### Computed surface energy and minimum direct gap for films that contain aluminium

Here we have 16 films that contain aluminium. For each one, the surface energy and minimum direct gap were calculated with LDA in CP2K 2026.2.

```
crystal	crystal structure	film	surface energy (J/m²)	minimum direct gap (eV)
AlAgSe2(110)	I-42d	4.2 Å	0.4	2.9
GaAlP2(100)	P-4m2	17.3 Å	1.1	1.5
Al2CS(11-20)	R3m	6.9 Å	1.5	1.1
AlB2N3(010)	Cm	5.3 Å	1.7	2.6
AlP(10-10)	wurtzite	10.0 Å	1.0	1.9
Al2Ge2O7(001)	C2/c	9.1 Å	1.4	3.7
AlN(10-10)	wurtzite	10.8 Å	2.5	3.0
AlIn2P3(010)	Cc	7.0 Å	0.8	1.5
AlGaSbAs(11-20)	P3m1	4.1 Å	0.6	1.6
AlGaPN(11-20)	R3m	3.5 Å	0.6	2.8
AlIn2SbP2(010)	Imm2	10.7 Å	0.8	0.6
AlIn3As4(010)	Cm	6.3 Å	0.7	0.6
AlGaInN3(100)	P2_1	9.8 Å	2.1	1.4
AlGa2As3(010)	Imm2	12.1 Å	0.8	1.4
AlSb(110)	zinc blende	4.4 Å	0.6	1.6
AlTlSeS(11-20)	R3m	7.3 Å	0.3	0.9
```

Now compare the surface energy with the minimum direct gap. In this table there is no clear relation between them.